### Table of electron affinity, band gap and ionisation energy for films with (11-20) faces

None of the numbers below were measured. The electron affinity, band gap and ionisation energy of these 15 films with (11-20) faces were calculated with HSE06@PBE in GPAW. The crystal structures were relaxed beforehand with r2SCAN, a different method from the one used for these values.

<table>
<tr><th>crystal</th><th>crystal structure</th><th>film</th><th>electron affinity (eV)</th><th>band gap (eV)</th><th>ionisation energy (eV)</th></tr>
<tr><td>CaClF(11-20)</td><td>P6_3/mmc</td><td>9.8 Å</td><td>1.21</td><td>6.38</td><td>7.583</td></tr>
<tr><td>ZnHgS2(11-20)</td><td>R3m</td><td>4.0 Å</td><td>3.75</td><td>2.87</td><td>6.616</td></tr>
<tr><td>Rb2PtC2(11-20)</td><td>P-3m1</td><td>5.5 Å</td><td>0.62</td><td>1.22</td><td>1.839</td></tr>
<tr><td>CdS(11-20)</td><td>wurtzite</td><td>8.3 Å</td><td>4.04</td><td>2.75</td><td>6.786</td></tr>
<tr><td>ZnCdHgTe3(11-20)</td><td>P3m1</td><td>4.5 Å</td><td>3.25</td><td>2.49</td><td>5.739</td></tr>
<tr><td>GaInP2(11-20)</td><td>R3m</td><td>10.0 Å</td><td>3.94</td><td>1.69</td><td>5.631</td></tr>
<tr><td>GaAlP2(11-20)</td><td>P3m1</td><td>5.8 Å</td><td>4.28</td><td>1.92</td><td>6.201</td></tr>
<tr><td>InP(11-20)</td><td>wurtzite</td><td>8.4 Å</td><td>3.65</td><td>2.11</td><td>5.768</td></tr>
<tr><td>MgCdS2(11-20)</td><td>P3m1</td><td>6.1 Å</td><td>3.34</td><td>3.52</td><td>6.867</td></tr>
<tr><td>Ca2BrN(11-20)</td><td>R-3m</td><td>7.3 Å</td><td>1.68</td><td>2.09</td><td>3.763</td></tr>
<tr><td>LiBC(11-20)</td><td>P6_3/mmc</td><td>4.1 Å</td><td>3.23</td><td>0.91</td><td>4.138</td></tr>
<tr><td>CsGeCl3(11-20)</td><td>R3m</td><td>3.9 Å</td><td>1.97</td><td>4.35</td><td>6.314</td></tr>
<tr><td>Cs2O(11-20)</td><td>R-3m</td><td>10.3 Å</td><td>1.25</td><td>2.06</td><td>3.306</td></tr>
<tr><td>Cs3BrCl2(11-20)</td><td>P-3m1</td><td>9.9 Å</td><td>1.12</td><td>5.00</td><td>6.125</td></tr>
<tr><td>Cs4CdAsP(11-20)</td><td>R3m</td><td>6.2 Å</td><td>1.13</td><td>0.91</td><td>2.034</td></tr>
</table>

Among the 3 crystals that contain chlorine, the mean band gap is 5.24 eV. The remaining crystals average 2.04 eV. A larger band gap mostly comes with a higher ionisation energy. Cs3BrCl2(11-20) and CdS(11-20) go against this trend. Cs3BrCl2(11-20) has the larger band gap (5.00 eV against 2.75 eV), yet its ionisation energy is lower, at 6.125 eV against 6.786 eV. The comparison of ZnCdHgTe3(11-20) with GaAlP2(11-20) also goes against the trend. The band gap of ZnCdHgTe3(11-20) is larger (2.49 eV versus 1.92 eV), while its ionisation energy (5.739 eV) is lower than that of GaAlP2(11-20) (6.201 eV).